Films that contain phosphorus, minimum direct gap and ionisation energy from calculation

Calculations with PBE in VASP give the minimum direct gap and ionisation energy of the 9 films that contain phosphorus shown in the table. All structures are those obtained by prior relaxation with PBEsol.

| crystal | crystal structure | film | minimum direct gap (eV) | ionisation energy (eV) |
|---|---|---|---|---|
| Mg3P2(10-11) | P-3m1 | 12.5 Å | 1.400 | 5.53 |
| In3As2P(11-20) | P3m1 | 8.5 Å | 1.019 | 4.99 |
| Mg2P2O7(110) | C2/m | 15.0 Å | 5.054 | 7.33 |
| NaLaCd4P4(100) | P2/m | 14.0 Å | 1.000 | 4.26 |
| Li4PCl(11-20) | R-3m | 8.4 Å | 1.412 | 3.97 |
| Cd2PI(11-20) | R3m | 4.3 Å | 2.488 | 5.65 |
| AlInP2(11-20) | P3m1 | 8.0 Å | 1.928 | 5.58 |
| AlIn2Sb2P(010) | Imm2 | 4.4 Å | 0.603 | 4.52 |
| ZnGeP2(110) | I-42d | 7.7 Å | 1.096 | 5.28 |

The largest minimum direct gap, 5.054 eV, belongs to Mg2P2O7(110), the smallest, 0.603 eV, to AlIn2Sb2P(010). The minimum direct gap broadly follows the ionisation energy: crystals whose ionisation energy is higher mostly have a larger minimum direct gap. Although the ionisation energy of In3As2P(11-20) is higher than that of Li4PCl(11-20) (4.99 eV against 3.97 eV), its minimum direct gap is smaller (1.019 eV against 1.412 eV).